Using the unnamed code with PBEsol, I calculated the elastic constant C11, Young's modulus, mean nearest-neighbour distance and longitudinal speed of sound of 7 crystals that contain oxygen, and these are the values.

| crystal | structure | C11 (GPa) | Young's modulus (GPa) | mean nearest-neighbour distance (Å) | longitudinal speed of sound (km/s) |
|---|---|---|---|---|---|
| SiGeO4 | F-43m | 159.9 | 110.1 | 1.627 | 8.775 |
| LiCoO2 | R-3m | 367.1 | 227.4 | 1.951 | 7.354 |
| GaInO3 | R-3 | 323.0 | 198.0 | 1.987 | 6.462 |
| Ce2YO3 | P-3m1 | 277.3 | 234.3 | 2.391 | 5.981 |
| LuGaO3 | P6_3cm | 247.7 | 212.9 | 1.980 | 5.890 |
| Cd2SeO | P-4m2 | 107.9 | 38.7 | 2.368 | 3.729 |
| Th2BiIO2 | P4mm | 146.0 | 117.8 | 2.689 | 3.574 |

As a tendency, the crystals whose longitudinal speed of sound is higher have a smaller mean nearest-neighbour distance. Compared with LuGaO3, GaInO3 has a higher longitudinal speed of sound (6.462 km/s against 5.890 km/s) and still a mean nearest-neighbour distance that is larger (1.987 Å against 1.980 Å). Th2BiIO2 has the largest mean nearest-neighbour distance in the table (2.689 Å), and SiGeO4 has the smallest mean nearest-neighbour distance (1.627 Å).